## Computed density and mean nearest-neighbour distance of crystals of three elements

Using GPAW 26.7.0 with PBE, I obtained density and mean nearest-neighbour distance for 7 crystals of three elements. These are listed in the table. The mean atomic mass is not a result of the calculations. It follows directly from the formula. The densities here are likely slightly too low, since PBE usually gives volumes slightly larger than measured.

```
crystal   structure  density (g/cm³)  mean atomic mass (u)  mean nearest-neighbour distance (Å)
Ta2SiN       P4/mmm             12.0                   101                                2.399
NbWO4       P-42_1m              8.1                    57                                2.009
TaRuW          P3m1             15.9                   155                                2.741
CaGa2Se4        I-4              4.2                    71                                2.517
Ti6Si2C       P-62m              4.6                    39                                2.474
Ta2WGe6        C222             11.3                   109                                2.661
ScCo2Si2     I4/mmm              5.3                    44                                2.382
```

- The mean atomic mass and the mean nearest-neighbour distance tend to rise together: a higher mean atomic mass usually comes with a larger mean nearest-neighbour distance.
- An exception is NbWO4: its mean atomic mass (57 u) is higher than that of Ti6Si2C (39 u), yet its mean nearest-neighbour distance (2.009 Å) is smaller than that of Ti6Si2C (2.474 Å).
- I find the largest mean nearest-neighbour distance for TaRuW (2.741 Å) and the smallest for NbWO4 (2.009 Å).